The values of density and volume per atom in this table are calculated, not measured. They come from PBEsol runs in CP2K 2026.2 for 16 crystals of three elements. The mean atomic mass is given for reference. It follows from the formula alone.

| crystal | structure | mean atomic mass (u) | density (g/cm³) | volume per atom (Å³) |
|---|---|---|---|---|
| CsAuTe | Pmma | 152.5 | 6.5 | 39.17 |
| BaAgBi | P6_3/mmc | 151.4 | 7.5 | 33.43 |
| Pb2TeS | P4/mmm | 143.5 | 7.6 | 31.23 |
| HfSnTe4 | Imma | 134.6 | 6.9 | 32.25 |
| Pb4TeS3 | Pm-3m | 131.6 | 7.5 | 29.15 |
| CsTlCl3 | cubic perovskite | 88.7 | 4.5 | 32.93 |
| NbVMo2 | F-43m | 83.9 | 9.1 | 15.36 |
| Cu5AgSn2 | Pmm2 | 82.9 | 9.1 | 15.14 |
| Mo2As2O | R-3m | 71.5 | 6.0 | 19.89 |
| WSb2S6 | Aea2 | 68.9 | 4.9 | 23.18 |
| Ti4Co7Ge6 | Im-3m | 61.2 | 7.9 | 12.89 |
| YNi2Si2 | I4/mmm | 52.5 | 6.0 | 14.61 |
| Hf3Si3N8 | P-6 | 52.3 | 6.5 | 13.38 |
| Si5Sn2C3 | Cm | 41.4 | 4.2 | 16.30 |
| Ge3SnO8 | P2 | 38.7 | 6.3 | 10.23 |
| Zr3TiO8 | I-42m | 37.5 | 5.7 | 10.95 |

Where the mean atomic mass is higher, the volume per atom is mostly larger too. Compare NbVMo2 with WSb2S6. The mean atomic mass of NbVMo2 is higher, at 83.9 u versus 68.9 u. Its volume per atom, at 15.36 Å³ versus 23.18 Å³, is smaller all the same.